The table below lists the maximum gap near the Fermi level and maximum atomic spin moment of 10 point defects in crystals that contain aluminium, which we calculate with LDA in VASP. We relax the crystal structures with r2SCAN before these calculations.

| crystal | crystal structure | defect | max. gap near the Fermi level (eV) | max. spin moment of an atom (μB) |
|---|---|---|---|---|
| AlN | wurtzite | Na-doped, cell of 48 atoms | 3.62 | 0.3 |
| Al3BN4 | Cmc2_1 | Zn-doped, cell of 48 atoms | 3.55 | 0.1 |
| YAlO3 | Pnma | 4.17% P | 3.38 | 0.3 |
| ZnAl2O4 | spinel | Cd-doped, cell of 56 atoms | 3.36 | 0.1 |
| Al4GeO8 | C2/m | Al interstitial, cell of 27 atoms | 2.39 | 0.1 |
| LaAlO3 | Cmcm | Ge-doped, cell of 30 atoms | 2.38 | 0.3 |
| Al2B3N5 | R3m | Pb-doped, cell of 40 atoms | 1.38 | 0.2 |
| ScAl2N3 | Cm | N vacancy (site 1 of 6), cell of 35 atoms | 1.28 | 0.2 |
| Sc3Al4GaN8 | Cm | N vacancy (site 4 of 8), cell of 31 atoms | 0.88 | 0.2 |
| AlAs | zinc blende | Al-on-As antisite, cell of 54 atoms | 0.39 | 0.2 |

The maximum gap near the Fermi level does not follow the maximum atomic spin moment in any clear way here. For maximum gap near the Fermi level, the values run between 0.39 eV for the Al-on-As antisite in AlAs and 3.62 eV for Na-doped AlN.